## Calculated electron affinity and minimum direct gap of sheets that contain antimony

The table below holds 7 sheets that contain antimony. Its columns give the electron affinity and minimum direct gap. The values come from calculations with PBEsol+D3 in SIESTA 5.4.2. Structure relaxation was done separately, with PBE+D3(BJ).

| crystal | electron affinity (eV) | minimum direct gap (eV) |
|---|---|---|
| Bi2Sb2Te3Se3 | 4.685 | 0.41 |
| BiSb5Te6Se3 | 4.398 | 0.48 |
| BiSb3Te6 | 4.327 | 0.48 |
| BiSb3Te4Se2 | 4.458 | 0.48 |
| BiSbS3 | 5.250 | 0.49 |
| BiSbTe3 | 4.358 | 0.51 |
| BiSbTeSe2 | 4.853 | 0.70 |

The range of the electron affinity runs from 4.327 eV for BiSb3Te6 to 5.250 eV for BiSbS3. Compare the minimum direct gap with the electron affinity. No clear pattern connects the two in this table.